## Band gaps of crystals that contain sulfur

Below are 10 crystals that contain sulfur. Their band gaps were calculated with PBE. The program was Quantum ESPRESSO 7.5. The structures used here come from an earlier relaxation with PBEsol. The mean atomic mass comes from the formula alone. No calculation was needed for it. Calculations of this kind do not show whether all of these crystals can be made. Some of them exist only on paper.

```
crystal      structure  band gap (eV)  mean atomic mass (u)
ScS          rock salt          0.000                 38.51
Hg2SeS          Pmn2_1          0.000                128.05
Al4FeHgS8        F-43m          0.000                 44.35
Cd4TeSeS2         P3m1          0.000                 90.04
Cu2BiPS2        I4/mmm          0.000                 71.86
Pb5Te2Se2S         R3m          0.409                148.12
Pd2TeSe2S         P2_1          0.714                 88.41
SnS2             Fd-3m          1.155                 60.94
Mg3CdTeSeS2       Pmm2          1.491                 57.00
Zn4CdS5            R3m          1.655                 53.42
```

Cd4TeSeS2 and Pd2TeSe2S have nearly the same mean atomic mass: 90.04 u and 88.41 u. Their band gaps differ clearly: 0.000 eV and 0.714 eV. Compare the mean atomic mass with the band gap. No clear pattern appears. Group the crystals by whether they contain cadmium. There are 3 that do, with a mean band gap of 1.049 eV. The others have a mean band gap of 0.325 eV.